Ionisation energy, band gap and electron affinity of films with (11-20) faces

For 7 films with (11-20) faces, the following table gives the ionisation energy, band gap and electron affinity as calculated with PBE+D4 in CP2K 2026.2. Before these calculations, all structures were relaxed with PBE.

| crystal | crystal structure | film | ionisation energy (eV) | band gap (eV) | electron affinity (eV) |
|---|---|---|---|---|---|
| TeO3(11-20) | R-3c | 7.6 Å | 8.6 | 0.29 | 8.319 |
| AlGa2As3(11-20) | P3m1 | 6.1 Å | 5.0 | 0.36 | 4.640 |
| MgHg2SeS2(11-20) | P3m1 | 6.4 Å | 5.8 | 1.32 | 4.463 |
| HgCdSe2(11-20) | P3m1 | 8.8 Å | 5.6 | 1.16 | 4.440 |
| GaCuAsBr(11-20) | R3m | 6.1 Å | 5.3 | 0.98 | 4.277 |
| In2AsP(11-20) | R3m | 8.6 Å | 5.0 | 1.02 | 4.003 |
| NaAuTe(11-20) | P6_3/mmc | 9.4 Å | 5.1 | 1.93 | 3.176 |

The band gap ranges from 0.29 eV for TeO3(11-20) up to 1.93 eV for NaAuTe(11-20). If you sort the crystals by band gap, the electron affinity generally falls as you go, if not at every single step. Not every crystal fits, though. MgHg2SeS2(11-20) has a larger band gap than GaCuAsBr(11-20) (1.32 eV against 0.98 eV), yet a larger electron affinity (4.463 eV against 4.277 eV).